Overview of the density and mean nearest-neighbour distance of crystals of three elements

The table below lists the density and mean nearest-neighbour distance of 8 crystals of three elements, which I calculated with r2SCAN in the unnamed plane-wave code. The mean atomic mass follows from the formula alone and is not a result of the calculations.

```json
[
  {"crystal": "Lu2Ga8Co", "structure": "P4/mmm", "density (g/cm³)": 8.605, "mean atomic mass (u)": 87.9, "mean nearest-neighbour distance (Å)": 2.70},
  {"crystal": "Al2AgAu", "structure": "Pm", "density (g/cm³)": 8.748, "mean atomic mass (u)": 89.7, "mean nearest-neighbour distance (Å)": 2.63},
  {"crystal": "Hg6TeS5", "structure": "C2", "density (g/cm³)": 7.521, "mean atomic mass (u)": 124.3, "mean nearest-neighbour distance (Å)": 2.58},
  {"crystal": "ZrRuSi", "structure": "Ima2", "density (g/cm³)": 7.702, "mean atomic mass (u)": 73.5, "mean nearest-neighbour distance (Å)": 2.58},
  {"crystal": "TiTa2Si6", "structure": "C222", "density (g/cm³)": 7.484, "mean atomic mass (u)": 64.3, "mean nearest-neighbour distance (Å)": 2.56},
  {"crystal": "NbVSi2", "structure": "Pmmm", "density (g/cm³)": 5.819, "mean atomic mass (u)": 50.0, "mean nearest-neighbour distance (Å)": 2.55},
  {"crystal": "Si7Ge2C", "structure": "Cm", "density (g/cm³)": 3.222, "mean atomic mass (u)": 35.4, "mean nearest-neighbour distance (Å)": 2.19},
  {"crystal": "MgP2O6", "structure": "C2/m", "density (g/cm³)": 2.994, "mean atomic mass (u)": 20.2, "mean nearest-neighbour distance (Å)": 1.58}
]
```

Looking at the mean nearest-neighbour distances and densities together, a larger mean nearest-neighbour distance is mostly accompanied by a higher density. For Lu2Ga8Co and Al2AgAu, the trend is reversed: Lu2Ga8Co has the larger mean nearest-neighbour distance of the two (2.70 Å and 2.63 Å), but the density of Lu2Ga8Co (8.605 g/cm³) is lower than that of Al2AgAu (8.748 g/cm³). The smallest mean nearest-neighbour distance in this set is that of MgP2O6 (1.58 Å), and the largest is that of Lu2Ga8Co (2.70 Å).